### Results for crystals of space group P3m1: lattice thermal conductivity at 300 K, volume per atom, minimum optical phonon frequency and formation energy

The table lists the lattice thermal conductivity at 300 K, volume per atom, minimum optical phonon frequency and formation energy of 13 crystals of space group P3m1, calculated with PET-OMAD-S in UPET.

| crystal | lattice thermal conductivity at 300 K (W/(m K)) | volume per atom (Å³) | min. optical phonon at Γ (cm⁻¹) | formation energy (eV/atom) |
|---|---|---|---|---|
| HgZnTe2 | 1.2 | 31.22 | 24.40 | -0.25 |
| HgCdTe2 | 1.3 | 34.44 | 19.35 | -0.25 |
| Cd3HgTe4 | 1.6 | 34.36 | 18.11 | -0.32 |
| Cd2HgS3 | 2.4 | 24.92 | 26.71 | -0.48 |
| Cd3HgS4 | 3.2 | 24.89 | 24.41 | -0.52 |
| ZnCdTe2 | 3.5 | 31.07 | 33.31 | -0.37 |
| InCuSe2 | 3.8 | 24.02 | 34.69 | -0.35 |
| MgCd2Se3 | 4.6 | 27.48 | 29.63 | -0.78 |
| MgCd2Te3 | 4.9 | 33.95 | 24.99 | -0.53 |
| YScInN3 | 8.4 | 12.63 | 106.45 | -1.24 |
| AlIn2Sb3 | 9.7 | 32.66 | 35.71 | -0.08 |
| AlGa3Sb4 | 22.7 | 28.66 | 35.46 | -0.12 |
| Si7Ge5 | 38.7 | 21.03 | 45.38 | 0.01 |

The minimum optical phonon frequency and the lattice thermal conductivity at 300 K mostly rise together across the table. Compare ZnCdTe2 with MgCd2Te3: the minimum optical phonon frequency is 33.31 cm⁻¹ against 24.99 cm⁻¹, while the lattice thermal conductivity at 300 K is 3.5 W/(m K) against 4.9 W/(m K), so ZnCdTe2 has the lower lattice thermal conductivity at 300 K despite the higher minimum optical phonon frequency.

Likewise, the minimum optical phonon frequency of HgZnTe2 is higher than that of Cd3HgTe4, 24.40 cm⁻¹ against 18.11 cm⁻¹, yet the lattice thermal conductivity at 300 K of HgZnTe2 is lower, 1.2 W/(m K) against 1.6 W/(m K). Of all entries, Si7Ge5 reaches the highest lattice thermal conductivity at 300 K (38.7 W/(m K)) and HgZnTe2 the lowest (1.2 W/(m K)). For the rest of the table the mean lattice thermal conductivity at 300 K is 14.1 W/(m K), compared with 3.1 W/(m K) for the 7 crystals that contain cadmium.